### Table of calculated defect formation energy, outward shift of the neighbours and maximum shift of a host atom: point defects in crystals that contain zinc

The following table gives the defect formation energy, outward shift of the neighbours and maximum shift of a host atom of 16 point defects in crystals that contain zinc, as calculated in SevenNet with SevenNet-0.

| crystal | crystal structure | defect | defect formation energy (eV) | mean outward shift of neighbours (Å) | max. shift of a host atom (Å) |
|---|---|---|---|---|---|
| ZnGa2O4 | spinel | O vacancy, cell of 27 atoms | 5.4 | −0.124 | 0.45 |
| ZnCd3S4 | Cm | Zn-on-Cd antisite (site 1 of 3), cell of 32 atoms | −0.3 | −0.152 | 0.18 |
| ZnGeN2 | R3m | N vacancy (next to 1 Ge and 3 Zn), cell of 27 atoms | 0.8 | 0.024 | 0.31 |
| ZnCdTe2 | P-4m2 | Te-on-Cd antisite, cell of 32 atoms | 1.4 | 0.124 | 0.37 |
| Mg2ZnCuO4 | P-6m2 | O vacancy (next to 3 Cu and 2 Mg), cell of 31 atoms | 2.4 | 0.022 | 0.13 |
| Mg5Zn2O7 | C2/m | O vacancy (next to 4 Mg and 2 Zn), cell of 41 atoms | 5.9 | −0.062 | 0.43 |
| Mg2ZnO3 | P2_1/m | O vacancy (next to 3 Mg and 3 Zn), cell of 23 atoms | 5.5 | −0.043 | 0.51 |
| ZnSiAs2 | I-42d | As-on-Zn antisite, cell of 32 atoms | 0.9 | 0.067 | 0.07 |
| Mg5ZnO6 | Cm | Mg vacancy (site 4 of 5), cell of 35 atoms | 7.2 | 0.194 | 0.22 |
| MgZn5O6 | Cm | O vacancy (site 6 of 6), cell of 35 atoms | 5.0 | −0.144 | 0.26 |
| MgZnO2 | Pmn2_1 | O vacancy (next to 3 Mg and 1 Zn), +2% biaxial strain in the (001) plane, cell of 31 atoms | 6.1 | −0.064 | 0.36 |
| ZnO | R3m | Zn vacancy, +1% biaxial strain in the (111) plane, cell of 31 atoms | 2.5 | 0.274 | 0.28 |
| ScZn3AlO6 | R3m | O vacancy (site 2 of 6), cell of 32 atoms | 4.5 | −0.229 | 0.24 |
| LuZnCuAs2 | P3m1 | Zn vacancy, cell of 29 atoms | 0.9 | −0.052 | 0.15 |
| MgZn3F8 | Immm | F vacancy (site 2 of 3), cell of 35 atoms | 4.2 | 0.160 | 0.21 |
| ZnHgS2 | R3m | Hg-on-Zn antisite, cell of 28 atoms | 1.3 | 0.193 | 0.21 |

Of the crystals in the table, the Zn vacancy in ZnO has the largest outward shift of the neighbours, at 0.274 Å, and the O vacancy in ScZn3AlO6 has the smallest, at −0.229 Å. No consistent pattern links the outward shift of the neighbours to the maximum shift of a host atom here. The defects are neutral, and their energies are given for atoms exchanged with the pure elements.